How films with (010) faces compare: band gap, work function and surface energy

We calculated the band gap, work function and surface energy of 12 films with (010) faces. The method was PBE, and the program was ABINIT. The results fill the table below.

```
crystal,crystal structure,film,band gap (eV),work function (eV),surface energy (J/m²)
BaSb2(010),C2/m,12.9 Å,0.000,3.429,0.323
Ba2Sn(010),Pnma,5.7 Å,0.000,1.982,0.345
In4Sn(010),C2/m,5.3 Å,0.000,3.976,0.369
Ga3SbP2(010),Imm2,6.1 Å,0.000,4.663,0.726
AlAu(010),P2_1/m,3.5 Å,0.000,4.181,0.875
PtSi(010),Pnma,3.6 Å,0.000,5.058,1.089
ZrPtGe2(010),Pmn2_1,12.5 Å,0.000,3.780,1.093
Ru2AsP(010),Pmc2_1,12.9 Å,0.000,4.158,1.859
ZrTiSi4(010),Amm2,5.4 Å,0.000,4.375,1.991
HfTiSi4(010),Amm2,5.4 Å,0.000,4.481,1.999
ZrTiSi2(010),Pmn2_1,13.5 Å,0.000,2.651,2.404
W2Mo(010),Cmmm,19.1 Å,0.000,4.010,3.666
```

The surface energy ranges from 0.323 J/m² for BaSb2(010) up to 3.666 J/m² for W2Mo(010). The surface energy and the work function show no clear link in this table. PtSi(010) and ZrPtGe2(010) have nearly the same surface energy, 1.089 J/m² and 1.093 J/m². Their work function differs clearly, though: 5.058 eV against 3.780 eV.